### Calculated ionisation energy and band gap of films that contain zinc

This brief covers 9 films that contain zinc. Their ionisation energy and band gap, as listed in the table, were calculated with PBEsol in the unnamed plane-wave code.

| crystal | crystal structure | film | ionisation energy (eV) | band gap (eV) |
|---|---|---|---|---|
| ZnCd2Hg3Te3S3(010) | Cm | 19.5 Å | 5.18 | 0.2 |
| K2ZnCdBi2(11-20) | P-6m2 | 7.2 Å | 3.78 | 0.2 |
| Mg2ZnCdSe4(100) | I-42m | 11.8 Å | 5.96 | 0.7 |
| Zn2Cd2TeS3(11-20) | P3m1 | 10.1 Å | 5.16 | 1.2 |
| ZnCd4Te4Se(100) | I-4m2 | 9.0 Å | 5.28 | 1.3 |
| Mg2Zn3CdO6(10-10) | P31m | 14.9 Å | 5.74 | 1.4 |
| ZnCd2S3(100) | C2 | 18.0 Å | 6.00 | 1.5 |
| MgZnTe2(110) | I-42d | 11.1 Å | 5.49 | 2.1 |
| ZnSiO3(11-20) | R-3 | 9.5 Å | 7.23 | 3.0 |

The ionisation energy ranges from 3.78 eV for K2ZnCdBi2(11-20) to 7.23 eV for ZnSiO3(11-20). The table shows a tendency for ionisation energy and band gap to increase together: where the ionisation energy is higher, the band gap is mostly larger. Mg2ZnCdSe4(100) and ZnCd4Te4Se(100) run against this tendency. The ionisation energy of Mg2ZnCdSe4(100) is higher (5.96 eV against 5.28 eV), yet its band gap is smaller (0.7 eV against 1.3 eV).